# The volume per atom, Fermi velocity and density of states near the Fermi level of crystals that contain molybdenum

We calculated the volume per atom, Fermi velocity and density of states near the Fermi level of 13 crystals that contain molybdenum with PBE in VASP 6.6.1. The table reports the results.

| crystal | structure | volume per atom (Å³) | mean Fermi velocity (×10⁵ m/s) | DOS within 0.2 eV of the Fermi level (states/eV per atom) |
|---|---|---|---|---|
| TiMoC2 | R-3m | 10.229 | 5.2 | 0.338 |
| MoAs | NiAs type | 16.377 | 5.0 | 0.532 |
| ZrMoN2 | R-3m | 11.099 | 4.8 | 0.545 |
| CoMoP2 | P-3m1 | 13.233 | 3.9 | 0.555 |
| PdMoSi2 | P4/mmm | 14.191 | 3.9 | 0.562 |
| TiMoSe2 | P-3m1 | 17.005 | 3.5 | 0.778 |
| TiMo3 | Cmmm | 15.882 | 4.3 | 0.903 |
| ReMo | R-3m | 15.458 | 6.3 | 0.909 |
| TiAlCoMo | F-43m | 14.500 | 2.4 | 1.083 |
| Co3Mo | P-6m2 | 12.218 | 3.1 | 1.091 |
| ReMo | P3m1 | 15.516 | 3.7 | 1.123 |
| NiCuMo | P3m1 | 13.177 | 3.7 | 1.133 |
| Ti2MnMo | P2/m | 14.621 | 3.3 | 1.212 |

Among these crystals, TiMoSe2 reaches the largest volume per atom. The crystal with the smallest volume per atom is TiMoC2. Within this set, knowing the volume per atom of a crystal says little about its density of states near the Fermi level.